## Calculated band gap and mean nearest-neighbour distance of crystals of space group Cm

We calculated the band gap and mean nearest-neighbour distance of 13 crystals of space group Cm with LDA. The calculations were run in CP2K. The results are in the table. The mean atomic mass is not a calculated result. It follows from the formula.

\begin{tabular}{lrrr}
\hline
crystal & band gap (eV) & mean atomic mass (u) & mean nearest-neighbour distance (Å) \\
\hline
Si6GeC & 0.0 & 32 & 2.123 \\
Ge4Sn3C3 & 0.0 & 68 & 2.150 \\
AlGaIn2SbAs3 & 0.0 & 84 & 2.527 \\
AlGa5In2As8 & 0.2 & 75 & 2.451 \\
Si2Sn & 0.3 & 58 & 2.403 \\
Sn3Se4S2 & 0.4 & 82 & 2.628 \\
GaIn4BP6 & 0.4 & 60 & 2.313 \\
Cd5PbSe3S3 & 0.6 & 92 & 2.553 \\
Zn4TeSe3 & 0.8 & 78 & 2.444 \\
Al3GaS6 & 1.6 & 34 & 2.273 \\
Mg3ZnTe4 & 1.6 & 81 & 2.695 \\
Mg3ZnSe4 & 1.9 & 57 & 2.491 \\
Mg3ZnS4 & 2.7 & 33 & 2.369 \\
\hline
\end{tabular}

- Mg3ZnTe4 has the largest mean nearest-neighbour distance in the table, at 2.695 Å. Si6GeC has the smallest mean nearest-neighbour distance, at 2.123 Å.
- In most cases, a larger mean nearest-neighbour distance goes with a higher mean atomic mass. There may be exceptions.
- Compare Mg3ZnSe4 with Ge4Sn3C3. The mean nearest-neighbour distance is larger for Mg3ZnSe4 (2.491 Å) than for Ge4Sn3C3 (2.150 Å). But the mean atomic mass of Mg3ZnSe4 (57 u) is lower than that of Ge4Sn3C3 (68 u).
- Mg3ZnTe4 and AlGaIn2SbAs3 do not follow the trend either. The mean atomic mass of Mg3ZnTe4 (81 u) is lower than the mean atomic mass of AlGaIn2SbAs3 (84 u). This is even though the mean nearest-neighbour distance of Mg3ZnTe4 (2.695 Å) is larger than that of AlGaIn2SbAs3 (2.527 Å).
- In the series Mg3ZnS4 2.369 Å, Mg3ZnSe4 2.491 Å, Mg3ZnTe4 2.695 Å, one element moves down its group. The mean nearest-neighbour distance goes up every time.